Calculated lattice parameter b and lattice parameter a of crystals of space group F222 that contain silicon

We calculate the lattice parameter b and lattice parameter a of 16 crystals of space group F222 that contain silicon with PBE, using VASP, and collect the results in the table below.

\begin{tabular}{lrr}
\hline
crystal & b (Å) & a (Å) \\
\hline
SnSiO4 & 10.1674 & 5.18 \\
ZrSiO4 & 10.7645 & 5.13 \\
HfSiO4 & 10.6959 & 5.12 \\
ZrHfSi4 & 8.6641 & 5.09 \\
TiSiO4 & 10.2261 & 5.01 \\
ZrTiSi4 & 8.5128 & 4.97 \\
HfNbSi4 & 8.5139 & 4.95 \\
TiNbSi2Ge2 & 8.5380 & 4.94 \\
SiGeO4 & 9.8126 & 4.93 \\
TiPtSi & 8.5233 & 4.88 \\
TiNbSi4 & 8.3319 & 4.82 \\
TiVSi4 & 8.1257 & 4.69 \\
TiMoSi4 & 8.2877 & 4.69 \\
TiWSi4 & 8.3083 & 4.69 \\
VNiSi2Ge2 & 7.9855 & 4.57 \\
SiCO4 & 8.8038 & 4.26 \\
\hline
\end{tabular}

Among the crystals, SnSiO4 reaches the largest lattice parameter a with 5.18 Å, while SiCO4 shows the smallest lattice parameter a with 4.26 Å. The lattice parameter b and the lattice parameter a tend to move together: where the lattice parameter b is larger, the lattice parameter a is usually larger too. SiCO4 departs from this tendency. Its lattice parameter b is larger than that of ZrTiSi4 (8.8038 Å against 8.5128 Å), but its lattice parameter a is smaller (4.26 Å against 4.97 Å). The 3 crystals that contain zirconium have a mean lattice parameter a of 5.06 Å, and the others have one of 4.83 Å. The lattice parameter a changes direction within the series TiSiO4 5.01 Å, ZrSiO4 5.13 Å, HfSiO4 5.12 Å, in which one element descends its group.